# Crystals of space group P321: lattice parameter a, elastic constant C12 and maximum zone-centre phonon frequency without LO shift

For 9 crystals of space group P321, the table gives the lattice parameter a, elastic constant C12 and maximum zone-centre phonon frequency without LO shift as calculated with MACE-MPA-0 using MACE 0.3.16. The mean atomic mass is derived from the formula alone.

```
crystal       a (Å)  mean atomic mass (u)  C12 (GPa)  max. phonon at Γ, no LO shift (cm⁻¹)
NbVN2        5.0446                 42.97     251.06                                   656
Ta5Nb5N12    5.2422                 69.88     198.24                                   633
TiNbN2       5.1243                 42.20     238.65                                   628
Ta5V5N12     5.1072                 60.34     160.81                                   609
Ta5Cr5N12    5.1028                 60.58     141.71                                   581
NbMoN2       5.1133                 54.22     341.00                                   538
Ta5W5N12     5.1930                 90.55     200.82                                   510
Ta5NbV2S12   5.7284                 74.21      73.16                                   384
Ta5NbFe2S12  5.7213                 74.70      69.91                                   379
```

Crystals with a higher maximum zone-centre phonon frequency without LO shift tend to have a lower mean atomic mass, though not in every case. One exception is Ta5Nb5N12. It has a higher maximum zone-centre phonon frequency without LO shift than NbMoN2, 633 cm⁻¹ against 538 cm⁻¹, but a higher mean atomic mass, 69.88 u against 54.22 u. The maximum zone-centre phonon frequency without LO shift hardly separates Ta5Nb5N12 from TiNbN2 (633 cm⁻¹ against 628 cm⁻¹), while the mean atomic mass does (69.88 u against 42.20 u).